The following table brings together 9 films with (101) faces, with band gap and mean nearest-neighbour distance for each, as calculated with AM05 in the program SIESTA.

\begin{tabular}{lrrrr}
\hline
crystal & crystal structure & film & band gap (eV) & mean nearest-neighbour distance (Å) \\
\hline
CuO(101) & – & 8 Å, O at the surface & 0.000 & 1.865 \\
Cu3SO2(101) & – & 8 Å, S at the surface & 0.000 & 1.954 \\
Cu3SeO2(101) & – & 8 Å, Se at the surface & 0.000 & 1.981 \\
TaP4(101) & P4/mmm & 8.1 Å & 0.000 & 2.258 \\
SrCo2As2(101) & I4/mmm & 3.8 Å & 0.000 & 2.431 \\
NiRu(101) & P4/mmm & 10.5 Å & 0.000 & 2.497 \\
BaZn2As2(101) & I4/mmm & 7.8 Å & 0.722 & 2.653 \\
Na4SeS(101) & P4/mmm & 7.7 Å & 2.477 & 2.842 \\
KInTe2(101) & I4/mcm & 5.7 Å & 1.916 & 3.002 \\
\hline
\end{tabular}

In most cases, the crystals with the larger band gap are also the ones with the larger mean nearest-neighbour distance. Not every crystal follows suit. Although Na4SeS(101) exceeds KInTe2(101) in band gap, with 2.477 eV against 1.916 eV, its mean nearest-neighbour distance of 2.842 Å is smaller than that of KInTe2(101), which is 3.002 Å. Of all the crystals listed, KInTe2(101) has the largest mean nearest-neighbour distance, namely 3.002 Å, and CuO(101) the smallest, namely 1.865 Å.